**Titanium vacancies in crystals that contain oxygen: calculated maximum shift of a host atom and outward shift of the neighbours**

The maximum shift of a host atom and outward shift of the neighbours in this table belong to 10 titanium vacancies in crystals that contain oxygen and result from calculations with PBEsol in VASP.

```
crystal     crystal structure                                      defect  max. shift of a host atom (Å)  mean outward shift of neighbours (Å)
Ti3AlO6                    R3  Ti vacancy (site 3 of 3), cell of 39 atoms                           0.16                                  0.12
Ti3WO8                   Cmmm  Ti vacancy (site 1 of 2), cell of 23 atoms                           0.16                                  0.12
BaSr2Ti3O9              P-3m1  Ti vacancy (site 1 of 2), cell of 29 atoms                           0.15                                  0.13
Ba2SrTi3O9               P4mm  Ti vacancy (site 3 of 3), cell of 29 atoms                           0.30                                  0.14
TiIrO4                P-42_1m                Ti vacancy, cell of 23 atoms                           0.25                                  0.14
Sr2TiMnO6               Fm-3m                Ti vacancy, cell of 39 atoms                           0.14                                  0.14
BaTi2PbO6                P4mm                Ti vacancy, cell of 29 atoms                           1.29                                  0.24
Ba2TiO4                I4/mmm                Ti vacancy, cell of 34 atoms                           0.43                                  0.24
Ti4PbP6O24                R-3  Ti vacancy (site 2 of 2), cell of 34 atoms                           0.55                                  0.27
ZrHfTi2O8                  Pm  Ti vacancy (site 1 of 2), cell of 23 atoms                           1.13                                  0.32
```

The maximum shift of a host atom ranges from 0.14 Å for the Ti vacancy in Sr2TiMnO6 up to 1.29 Å for the Ti vacancy in BaTi2PbO6. Sort the table by outward shift of the neighbours, and the maximum shift of a host atom mostly increases along with it. The tendency breaks for the Ti vacancy in Sr2TiMnO6 and the Ti vacancy in Ti3AlO6. With 0.14 Å against 0.12 Å, the outward shift of the neighbours of the Ti vacancy in Sr2TiMnO6 is larger, yet its maximum shift of a host atom (0.14 Å) is smaller than that of the Ti vacancy in Ti3AlO6 (0.16 Å).